The table below lists the elastic constant C33 and longitudinal speed of sound of 14 crystals of space group P3m1, as calculated with PET-OMAD-S in UPET 0.3.1. The mean atomic mass is taken from the chemical formula and does not depend on the calculations.

```
crystal      C33 (GPa)  longitudinal speed of sound (km/s)  mean atomic mass (u)
SiGe4Sn8Pb3       80.4                               3.285                 118.1
Cd4TeSe2S         83.4                               3.534                  95.9
GeSn2Se2S         49.5                               3.469                  83.3
AlGa2Sb2As       106.3                               4.270                  80.8
Zr2HfTaN4        450.0                               6.368                  74.7
Al2GaSb2As       109.0                               4.515                  73.7
Zn2HgS3          129.8                               4.282                  71.3
Si5Ge4Sn3        132.0                               4.840                  65.6
V3Al2WC2         328.3                               6.856                  51.8
WMoSi2C4         466.6                               7.012                  48.0
GaB2SbP2         235.2                               6.459                  45.8
TiNbCN           539.8                               8.062                  41.7
Si7Sn            168.7                               6.618                  39.4
MgSiN2           320.8                               9.387                  20.1
```

The highest longitudinal speed of sound in this set belongs to MgSiN2 (9.387 km/s), and the lowest longitudinal speed of sound belongs to SiGe4Sn8Pb3 (3.285 km/s). In general, a higher longitudinal speed of sound goes along with a lower mean atomic mass in these crystals, with some exceptions. The comparison between Zr2HfTaN4 and Zn2HgS3 departs from this pattern, since Zr2HfTaN4 has the higher longitudinal speed of sound, 6.368 km/s against 4.282 km/s, while its mean atomic mass is higher, 74.7 u against 71.3 u.